The table below gives the minimum direct gaps of 8 crystals of three elements, calculated with GLLB-SC in GPAW 26.7.0. The geometries were taken from an earlier relaxation with r2SCAN. Unlike the other values, the mean atomic mass is fixed by the formula and was not calculated.

<table>
<tr><th>crystal</th><th>structure</th><th>mean atomic mass (u)</th><th>minimum direct gap (eV)</th></tr>
<tr><td>AlBN2</td><td>Pca2_1</td><td>16</td><td>7.6</td></tr>
<tr><td>Si2SnN4</td><td>P2_1/m</td><td>33</td><td>4.1</td></tr>
<tr><td>SrCu2O2</td><td>I4_1/amd</td><td>49</td><td>3.4</td></tr>
<tr><td>Zn4SeS3</td><td>Pmm2</td><td>55</td><td>3.1</td></tr>
<tr><td>SrHfN2</td><td>R-3m</td><td>74</td><td>2.3</td></tr>
<tr><td>GaAlAs2</td><td>Cm</td><td>62</td><td>1.6</td></tr>
<tr><td>ZnCd3Te4</td><td>Pm</td><td>114</td><td>1.4</td></tr>
<tr><td>ZnHgS2</td><td>Cm</td><td>83</td><td>1.4</td></tr>
</table>

Taking the 3 crystals that contain nitrogen separately gives a mean minimum direct gap of 4.7 eV, while the remaining crystals average 2.2 eV. Crystals with a higher mean atomic mass tend to have a smaller minimum direct gap. The tendency does not hold for SrHfN2 and GaAlAs2. Here the crystal with the higher mean atomic mass, SrHfN2 (74 u against 62 u), has the larger minimum direct gap (2.3 eV against 1.6 eV).